For 6 crystals of three elements, the effective hole mass and minimum direct gap given here were calculated with PBE, using ABINIT. The calculations start from structures that had already been relaxed at the LDA level. While the other quantities are calculated, the mean atomic mass is fixed by the chemical formula.

| crystal | structure | hole mass (mₑ) | mean atomic mass (u) | minimum direct gap (eV) |
|---|---|---|---|---|
| TaNbO5 | Pm | 2.1 | 50.6 | 2.88 |
| Rb3ICl2 | P-6m2 | 1.3 | 75.7 | 3.63 |
| MgZnO2 | P4/mmm | 0.7 | 30.4 | 3.22 |
| BaHI | P4/nmm | 0.7 | 88.4 | 2.44 |
| Na3ICl2 | P-6m2 | 0.6 | 44.5 | 2.64 |
| AlB3P4 | P-43m | 0.3 | 22.9 | 0.89 |

At the upper end of the minimum direct gap values stands Rb3ICl2, with 3.63 eV. At the lower end stands AlB3P4, with 0.89 eV. The minimum direct gap and the effective hole mass tend to increase together: where the minimum direct gap is larger, the effective hole mass is mostly larger too. Rb3ICl2 and TaNbO5 illustrate that the relation is not strict: Rb3ICl2 has the larger minimum direct gap of the two (3.63 eV against 2.88 eV), yet the smaller effective hole mass (1.3 mₑ against 2.1 mₑ).